We look at 21 crystals that contain silicon in this table. The volume per atom and density were calculated with r2SCAN, using the unnamed code. The mean atomic mass is listed for comparison. It is worked out from the formula alone.

\begin{tabular}{lrrrr}
\hline
crystal & structure & mean atomic mass (u) & volume per atom (Å³) & density (g/cm³) \\
\hline
K6Si2O7 & P2\_1/c & 26.85 & 16.9 & 2.631 \\
MoSi7C8 & R3m & 24.29 & 10.6 & 3.787 \\
Si5SnC2 & Cm & 35.39 & 15.2 & 3.861 \\
SiSnP2 & I-42d & 52.19 & 21.7 & 3.992 \\
Y2ZrSiO7 & Cm & 37.19 & 14.6 & 4.226 \\
SiO2 & Pbcn & 20.03 & 7.7 & 4.346 \\
SiSn & P3m1 & 73.40 & 27.2 & 4.479 \\
SiGe7Sn2 & Cm & 77.39 & 24.8 & 5.186 \\
SiGe9Sn2 & Cm & 76.60 & 24.5 & 5.198 \\
ZrTi2NbSi6Ge2 & C222 & 49.47 & 15.2 & 5.394 \\
SiSn2C5 & R3m & 40.70 & 12.4 & 5.441 \\
CdAg2SiTe4 & I-42m & 108.33 & 31.6 & 5.698 \\
LaFeSi & P4/nmm & 74.28 & 20.1 & 6.136 \\
Si3GeSnPb3 & Cm & 112.15 & 29.5 & 6.323 \\
ZrMoSi2Ge2 & Amm2 & 64.77 & 15.7 & 6.846 \\
TiCo2Mo2Si3 & Cmcm & 55.24 & 13.0 & 7.065 \\
ZrCo6Si3Ge3 & P-6m2 & 57.46 & 12.4 & 7.707 \\
ZrHfCo4Si4 & C2/m & 61.78 & 13.2 & 7.788 \\
Pd7IrSi6Ge2 & Pm & 78.18 & 15.0 & 8.640 \\
ZrNiPtSi2 & I-4m2 & 80.23 & 14.8 & 8.998 \\
Ta6Si2Ge & P-62m & 134.94 & 16.5 & 13.604 \\
\hline
\end{tabular}

Ta6Si2Ge has the highest density in the table, at 13.604 g/cm³. K6Si2O7 has the lowest density, at 2.631 g/cm³. Crystals with a higher mean atomic mass tend to have a higher density as well. Compare SiGe7Sn2 with TiCo2Mo2Si3. The mean atomic mass is 77.39 u for SiGe7Sn2 and 55.24 u for TiCo2Mo2Si3. By the tendency, you would expect the opposite of what we find: the density of SiGe7Sn2 is lower, 5.186 g/cm³ against 7.065 g/cm³. The less dense crystal here is SiGe7Sn2, even though its atoms weigh more. They simply take up more room, with 24.8 Å³ per atom instead of the 13.0 Å³ found in TiCo2Mo2Si3. Density is mass over volume, and the volume wins in this case. Also look at CdAg2SiTe4 and ZrHfCo4Si4. With 108.33 u, CdAg2SiTe4 has a higher mean atomic mass than ZrHfCo4Si4, which has 61.78 u. The density does not follow. It is 5.698 g/cm³ for CdAg2SiTe4 and 7.788 g/cm³ for ZrHfCo4Si4. So the density of CdAg2SiTe4 is lower. Although CdAg2SiTe4 has the heavier atoms, ZrHfCo4Si4 is denser. What decides it is the volume per atom, 31.6 Å³ in CdAg2SiTe4 against 13.2 Å³ in ZrHfCo4Si4. Among the crystals that contain oxygen, 3 in all, the mean density is 3.734 g/cm³. Among the others it is 6.452 g/cm³.